Ionisation energy and band gap for a set of films with (110) faces

For each of 15 films with (110) faces, the table shows the ionisation energy and band gap. These figures were computed with HSE06@PBE, using GPAW 26.7.0. Relaxation of the structures was done earlier, using r2SCAN.

\begin{tabular}{lrrrr}
\hline
crystal & crystal structure & film & ionisation energy (eV) & band gap (eV) \\
\hline
SiO2(110) & rutile & 5.9 Å & 9.5 & 6.248 \\
BSbO4(110) & I4\_1/amd & 6.7 Å & 9.4 & 3.291 \\
LiCl(110) & rock salt & 3.6 Å & 8.0 & 6.461 \\
ZrO2(110) & I4\_1/amd & 4.2 Å & 6.5 & 4.696 \\
AgBr(110) & rock salt & 14.0 Å & 6.5 & 2.027 \\
AlN(110) & zinc blende & 7.7 Å & 6.4 & 3.610 \\
ZrSeS(110) & Imma & 5.3 Å & 6.3 & 2.179 \\
TlI(110) & CsCl type & 11.9 Å & 6.0 & 2.440 \\
Cs2IBr(110) & P4/mmm & 6.2 Å & 5.9 & 4.612 \\
GaP(110) & zinc blende & 9.7 Å & 5.8 & 1.650 \\
AlAs(110) & zinc blende & 10.1 Å & 5.7 & 1.496 \\
ZnTe(110) & zinc blende & 17.1 Å & 5.6 & 2.361 \\
GaAs(110) & zinc blende & 6.1 Å & 5.4 & 0.856 \\
MgTe2(110) & Pa-3 & 12.4 Å & 5.2 & 1.683 \\
AlSb(110) & – & 9 Å, Sb at the surface & 5.2 & 1.376 \\
\hline
\end{tabular}

SiO2(110) and BSbO4(110) have nearly the same ionisation energy, 9.5 eV and 9.4 eV, but clearly different band gaps: 6.248 eV and 3.291 eV. As a rule here, the band gap is larger in crystals whose ionisation energy is higher. Not every crystal fits. AgBr(110) has the higher ionisation energy (6.5 eV, against 5.9 eV for Cs2IBr(110)) but the smaller band gap (2.027 eV, against 4.612 eV). Of the crystals listed, 3 contain oxygen. Their mean ionisation energy is 8.5 eV, while the remaining crystals average 6.0 eV.